Calculated with WC in SIESTA: density and lattice parameter a for 9 crystals of space group I4/mmm that contain lanthanum. Mean atomic mass is not a calculated result. It follows from the formula.

```
crystal	density (g/cm³)	mean atomic mass (u)	a (Å)
LaCo2Ge2	8.00	80.4	4.041
La2PdO4	7.31	64.0	4.047
La2Sb	6.91	133.2	4.609
La	6.67	138.9	4.332
LaRu2P2	7.76	80.6	4.046
La2CuO4	6.84	57.9	3.978
La2AuO4	8.46	77.0	4.162
La2PtO4	8.68	76.7	4.046
LaC2	5.44	54.3	3.889
```

La2Sb has the largest lattice parameter a at 4.609 Å. LaC2 has the smallest lattice parameter a at 3.889 Å. On the whole, lattice parameter a follows mean atomic mass: the higher the mean atomic mass, the larger the lattice parameter a, with exceptions. Compare LaCo2Ge2 and La2PdO4. LaCo2Ge2 has a higher mean atomic mass (80.4 u vs 64.0 u), but its lattice parameter a is smaller: 4.041 Å vs 4.047 Å.